### Estimated Vickers hardness and lattice parameter a of crystals of space group Pmm2

This table lists estimated Vickers hardness and lattice parameter a for 17 crystals of space group Pmm2, all calculated with PET-OMat-S in UPET. These calculations don't show which of the crystals can be made. A few of them are known only on paper.

| crystal | estimated Vickers hardness (GPa) | a (Å) |
|---|---|---|
| AlGaPN | 9.9 | 3.5129 |
| Al3Ga3As2N4 | 8.8 | 3.4034 |
| Si5Ge3 | 8.2 | 3.9367 |
| Al5GaAsP5 | 6.9 | 3.9206 |
| Al4As3N | 6.8 | 3.8125 |
| AlGaInP3 | 6.2 | 3.9920 |
| Al8As7P | 6.1 | 4.0339 |
| AlGaIn2P4 | 5.7 | 4.0418 |
| Ga4SbAs2P | 5.6 | 4.1069 |
| AlGaSbP | 5.4 | 4.1344 |
| Al2In2As3P | 4.9 | 4.1569 |
| AlGaInAs3 | 4.9 | 4.1600 |
| AlGaIn2As3P | 4.8 | 4.1616 |
| Si3Sn4C | 4.8 | 4.0540 |
| Al6Sb5P | 4.5 | 4.3176 |
| Al3In3Sb2AsP3 | 4.3 | 4.1913 |
| InBAsP | 3.8 | 3.5028 |

- Crystals with a larger lattice parameter a mostly have a lower estimated Vickers hardness.
- It doesn't hold for Ga4SbAs2P compared with InBAsP. Its lattice parameter a is larger (4.1069 Å against 3.5028 Å), yet its estimated Vickers hardness, at 5.6 GPa, is higher than that of InBAsP, at 3.8 GPa.
- Of all the crystals listed, AlGaPN comes out with the highest estimated Vickers hardness, 9.9 GPa, while InBAsP has the lowest, 3.8 GPa.
- Averaged over the 3 crystals that contain nitrogen, estimated Vickers hardness comes to 8.5 GPa. For all the others it's 5.4 GPa.